Using Quantum ESPRESSO 7.5 and WC, we calculated the band gaps for 7 crystals of space group C2 that contain oxygen, and the table shows the results. Before these calculations, the structures had been relaxed with PBE. One property here is not a result of the calculations at all: the mean atomic mass follows from the formula alone.

| crystal | band gap (eV) | mean atomic mass (u) |
|---|---|---|
| SrZrNb2O8 | 3.1 | 41 |
| LuYTa2O8 | 4.0 | 63 |
| LaLuNb2O8 | 3.7 | 52 |
| TiWBi2O8 | 2.1 | 65 |
| Sc2TaNbO8 | 3.3 | 41 |
| LaYTa2O8 | 4.0 | 60 |
| LaYNb2O8 | 3.7 | 45 |

Averaged over the 3 crystals that contain yttrium, the band gap is 3.9 eV. Averaged over all the others, it is 3.0 eV. In this set, the band gap does not follow the mean atomic mass in any obvious way.